### Table of maximum zone-centre phonon frequency without LO shift, elastic constant C12, Debye temperature and Poisson's ratio for crystals that contain germanium

The table lists the maximum zone-centre phonon frequency without LO shift, elastic constant C12, Debye temperature and Poisson's ratio of 15 crystals that contain germanium, calculated with PET-OMat-S in UPET 0.3.1.

\begin{tabular}{lrrrr}
\hline
crystal & max. phonon at Γ, no LO shift (cm⁻¹) & C12 (GPa) & elastic Debye temperature (K) & Poisson's ratio \\
\hline
Ni3Ge (Cu3Au type) & 286.54 & 147 & 459.46 & 0.2998 \\
Co3Ge2S2 (R-3m) & 440.18 & 68 & 428.83 & 0.2517 \\
Zr3Co3SiGe2 (P-62m) & 329.13 & 106 & 425.38 & 0.2913 \\
Co3W3SiGe2 (P-62m) & 392.01 & 147 & 412.65 & 0.3005 \\
Ti3Ge (Pm-3n) & 313.25 & 77 & 382.04 & 0.3216 \\
Ta3Co3SiGe2 (P-6) & 417.57 & 139 & 373.19 & 0.3157 \\
Ge3C (P-3m1) & 834.13 & 24 & 364.05 & 0.2338 \\
Y2TiGe2 (P4/mbm) & 210.48 & 46 & 364.05 & 0.2395 \\
GeO2 (P3\_221) & 885.47 & 18 & 353.88 & 0.2054 \\
Si2Ge3Sn (I-4m2) & 370.32 & 22 & 335.02 & 0.2338 \\
Cu7Ge (Fm-3m) & 235.22 & 109 & 314.42 & 0.3507 \\
SiGePbC (R3m) & 700.60 & 47 & 288.91 & 0.2781 \\
Ti4Pd7Ge6 (Im-3m) & 238.88 & 115 & 287.08 & 0.3725 \\
Si2Ge3Sn3 (P3m1) & 357.72 & 27 & 263.87 & 0.2625 \\
Al2PdGe2 (P-3m1) & 263.84 & 80 & 136.99 & 0.4605 \\
\hline
\end{tabular}

Ti3Ge and Ta3Co3SiGe2 have nearly the same Poisson's ratio, 0.3216 and 0.3157, but clearly different elastic constants C12, 77 GPa and 139 GPa. The Poisson's ratio and the elastic constant C12 tend to rise together: a higher Poisson's ratio usually goes with a higher elastic constant C12. The tendency does not hold for Al2PdGe2 and Ni3Ge. Although the Poisson's ratio of Al2PdGe2, 0.4605, is higher than that of Ni3Ge, 0.2998, its elastic constant C12 of 80 GPa is lower than the 147 GPa of Ni3Ge. Averaged over the 4 crystals that contain cobalt, the elastic constant C12 is 115 GPa. For the rest it is 65 GPa. Some of these crystals exist only on paper. Calculations like these do not show whether they can be made.